This table holds calculated values of the band gap and ionisation energy for 9 films that contain selenium, obtained with PBEsol in VASP.

| crystal | crystal structure | film | band gap (eV) | ionisation energy (eV) |
|---|---|---|---|---|
| Zn3BeSeS3(11-20) | P3m1 | 5.6 Å | 2.62 | 6.11 |
| ZnCd3Se4(11-20) | P3m1 | 8.4 Å | 1.66 | 5.85 |
| MgZnSe2(11-20) | R3m | 6.1 Å | 2.27 | 5.82 |
| ZnSe(10-10) | – | 10 Å, Se at the surface | 1.70 | 5.65 |
| Cd5Te2SeS2(11-20) | R3m | 8.7 Å | 1.37 | 5.55 |
| BeCd4Te3Se2(010) | Cm | 6.5 Å | 1.65 | 5.49 |
| Hf5Se2O8(100) | – | 12 Å, Se at the surface | 0.28 | 5.29 |
| LiBiTeSe(100) | Pmn2_1 | 6.7 Å | 0.63 | 4.89 |
| SnPbSeS(11-20) | R3m | 4.2 Å | 1.33 | 4.72 |

Zn3BeSeS3(11-20) has the highest ionisation energy in the table, 6.11 eV, and SnPbSeS(11-20) has the lowest, 4.72 eV. The table shows a general tendency for the band gap to increase along with the ionisation energy, although not in every case. The tendency does not hold for Hf5Se2O8(100) and SnPbSeS(11-20). With 5.29 eV against 4.72 eV, Hf5Se2O8(100) has the higher ionisation energy, yet its band gap is smaller: 0.28 eV against 1.33 eV. Splitting the table, we find a mean ionisation energy of 5.86 eV for the 4 crystals that contain zinc and of 5.19 eV for the rest.